Bulk modulus and mean nearest-neighbour distance of crystals of space group P4/mmm

For 11 crystals of space group P4/mmm, the bulk modulus and mean nearest-neighbour distance were calculated with r2SCAN in the unnamed plane-wave code and are given in the table.

| crystal | bulk modulus (GPa) | mean nearest-neighbour distance (Å) |
|---|---|---|
| ZrVC2 | 251.51 | 2.205 |
| BaSrAsCl | 36.55 | 3.205 |
| Nb5WSi4 | 188.43 | 2.737 |
| Al2RhIr | 232.49 | 2.580 |
| TaVW2 | 254.87 | 2.732 |
| ZrHfC2 | 238.05 | 2.338 |
| Ta3AlRu2 | 202.24 | 2.746 |
| Sn2TeSe | 48.92 | 3.098 |
| ZrAg | 107.14 | 3.005 |
| GaNi5P | 207.22 | 2.301 |
| ThSc | 54.44 | 3.399 |

On the whole, as mean nearest-neighbour distance rises, bulk modulus falls, with some departures. TaVW2 goes against this: its mean nearest-neighbour distance is larger than that of GaNi5P (2.732 Å against 2.301 Å), yet its bulk modulus is higher (254.87 GPa against 207.22 GPa).